We calculate the volume per atom and density of 13 crystals of space group P4/mmm with PET-MAD-S 1.6 in UPET, and the following table reports the results.

| crystal | volume per atom (Å³) | density (g/cm³) |
|---|---|---|
| Sc2PBrCl2 | 24.0 | 3.138 |
| Cs2PdCl4 | 37.2 | 3.274 |
| La2MgZn | 28.9 | 5.282 |
| WMoSe6 | 29.3 | 5.341 |
| LaYN2 | 16.5 | 6.442 |
| HfSnSe4 | 24.7 | 6.859 |
| LuScAs2 | 21.6 | 7.095 |
| ZrInCN | 12.8 | 7.540 |
| Th2AsP | 23.3 | 10.152 |
| Ti2TaNbRu4 | 15.3 | 10.499 |
| WMo | 15.9 | 14.620 |
| CuAu | 14.6 | 14.799 |
| CuIr2W | 14.0 | 18.684 |

Cs2PdCl4 shows the largest volume per atom in the table (37.2 Å³), while ZrInCN shows the smallest (12.8 Å³). The table shows a general tendency for the volume per atom to drop as the density grows.

One exception concerns WMoSe6 and Sc2PBrCl2: WMoSe6 has the higher density, 5.341 g/cm³ compared with 3.138 g/cm³, but its volume per atom, 29.3 Å³, is larger than the 24.0 Å³ of Sc2PBrCl2. Although the atoms of WMoSe6 occupy more room than those of Sc2PBrCl2, WMoSe6 has the higher density. Its atoms are heavier on average, 94 u against 45 u, and this outweighs the larger volume per atom. Another exception involves WMo and ZrInCN. Although WMo has the higher density of the two, 14.620 g/cm³ compared with 7.540 g/cm³, its volume per atom (15.9 Å³) is larger than that of ZrInCN (12.8 Å³). What makes WMo denser than ZrInCN, in spite of its larger volume per atom, is the mean atomic mass. It amounts to 140 u for WMo and to 58 u for ZrInCN.

These calculations leave open whether each of the crystals can actually be made, and some are known only on paper.